Calculated values of mean nearest-neighbour distances across crystals of space group P-4m2 that contain oxygen

Below we give the mean nearest-neighbour distances for 8 crystals of space group P-4m2 that contain oxygen, as calculated with SevenNet-l3i5 in SevenNet. We obtain the mean atomic mass from the chemical formula, not from the calculations.

```
crystal    mean nearest-neighbour distance (Å)  mean atomic mass (u)
Ga2O3                                   2.0426                    37
HfNbO4                                  2.0434                    56
HfTi2TaO8                               1.9769                    49
TaBiO4                                  2.1377                    76
MgZn5O6                                 1.9999                    37
ZrHf2TiO8                               2.0312                    52
TaAlO4                                  1.9194                    45
ZrHf3O8                                 2.0706                    63
```

The mean atomic mass and the mean nearest-neighbour distance follow a common trend: where the mean atomic mass is higher, the mean nearest-neighbour distance is usually larger too. HfTi2TaO8 and Ga2O3 illustrate a departure: the mean atomic mass is 49 u for HfTi2TaO8 and 37 u for Ga2O3, but the mean nearest-neighbour distance of HfTi2TaO8 (1.9769 Å) is smaller than that of Ga2O3 (2.0426 Å).